For 13 films that contain indium I computed the surface energy and mean nearest-neighbour distance using PBE as implemented in SIESTA. The values are collected below.

| crystal | crystal structure | film | surface energy (J/m²) | mean nearest-neighbour distance (Å) |
|---|---|---|---|---|
| InTe(110) | rock salt | 11.1 Å | 0.330 | 3.10 |
| InBi(110) | zinc blende | 19.3 Å | 0.288 | 2.97 |
| Li2LuIn(110) | Heusler | 9.6 Å | 1.014 | 2.92 |
| InAuSn(001) | C2/m | 11.6 Å | 0.419 | 2.88 |
| InSb(110) | zinc blende | 4.7 Å | 0.320 | 2.84 |
| In2Pt(111) | antifluorite | 14.9 Å | 0.774 | 2.81 |
| In3Sb2As(100) | I-4m2 | 4.6 Å | 0.331 | 2.76 |
| In2SbAs(11-20) | R-3m | 4.1 Å | 0.348 | 2.74 |
| In2Ni3Bi2(001) | C2/m | 10.5 Å | 0.678 | 2.62 |
| InP(10-10) | wurtzite | 3.6 Å | 0.441 | 2.55 |
| ScInN2(110) | P4/mmm | 6.9 Å | 0.954 | 2.25 |
| ScInCdO4(11-20) | R3m | 5.2 Å | 1.104 | 2.07 |
| InCuO2(10-10) | R-3m | 4.8 Å | 1.339 | 1.90 |

In this set the surface energy is lowest for InBi(110) (0.288 J/m²) and highest for InCuO2(10-10) (1.339 J/m²). On the whole, the surface energy is lower where the mean nearest-neighbour distance is larger. An exception I find is Li2LuIn(110), whose mean nearest-neighbour distance (2.92 Å) is larger than that of In2SbAs(11-20) (2.74 Å) while its surface energy (1.014 J/m²) is higher than that of In2SbAs(11-20) (0.348 J/m²). Averaged over the 3 crystals that contain antimony, the surface energy is 0.333 J/m². For the rest it is 0.734 J/m². The mean nearest-neighbour distance hardly differs between Li2LuIn(110) (2.92 Å) and InAuSn(001) (2.88 Å), while the surface energy does, 1.014 J/m² against 0.419 J/m².